Below are the calculated maximum shift of a host atom, outward shift of the neighbours and defect formation energy of 15 point defects in crystals that contain titanium. The calculations used PET-MAD-S 1.6 as implemented in UPET.

```
crystal      crystal structure                                                                                            defect  max. shift of a host atom (Å)  mean outward shift of neighbours (Å)  defect formation energy (eV)
TiNb2Mo2N5                P3m1                                                 Ti-on-Mo antisite (site 1 of 2), cell of 40 atoms                            0.0                                  0.02                         −3.67
TiTaSi4                   Amm2                                                               Ti-on-Ta antisite, cell of 30 atoms                            0.0                                 −0.03                         −0.69
Hf2Ti2CN3               P4/mmm                                                               Hf-on-Ti antisite, cell of 32 atoms                            0.0                                  0.03                         −0.05
Ti3Co3Si2Ge              P-62m                                                               Ge-on-Si antisite, cell of 27 atoms                            0.1                                  0.04                          0.50
Ti3TaSi4                  Pmmm                                                 Ta-on-Ti antisite (site 2 of 3), cell of 32 atoms                            0.1                                  0.03                          0.72
Ti2CN                     Pmmn                                                                       C vacancy, cell of 31 atoms                            0.1                                  0.09                          1.24
ZrTiNbN3                  I4mm  N vacancy (next to 4 Nb, 1 Ti and 1 Zr), −1% biaxial strain in the (001) plane, cell of 29 atoms                            0.1                                 −0.05                          1.41
Ti3Al8W                   Amm2                                                 Al-on-Ti antisite (site 3 of 3), cell of 36 atoms                            0.1                                 −0.01                          1.48
TiTaWN3                    P-6                                                                       W vacancy, cell of 35 atoms                            0.1                                  0.09                          2.05
TiTaSi2                  P-6m2                                                                      Ta vacancy, cell of 35 atoms                            0.2                                 −0.10                          2.27
TiNb2CN2                  I4mm                                               N vacancy (next to 2 Nb and 4 Ti), cell of 29 atoms                            0.1                                  0.03                          2.46
ZrTiN2                    R-3m                                                                      Zr vacancy, cell of 27 atoms                            0.1                                  0.04                          2.59
TiNb3Al2C2                P3m1                                              Al vacancy (next to 6 Al and 6 Nb), cell of 31 atoms                            0.0                                  0.00                          3.09
TiPtGe            half-Heusler                                                                      Ti vacancy, cell of 23 atoms                            0.1                                  0.09                          3.42
Ti2N                  I4_1/amd                                                                      Ti vacancy, cell of 29 atoms                            0.1                                  0.03                          3.74
```

Within this set, there is no evident tendency linking defect formation energy with outward shift of the neighbours.

The defects are neutral, and their energies are for atoms exchanged with the pure elements.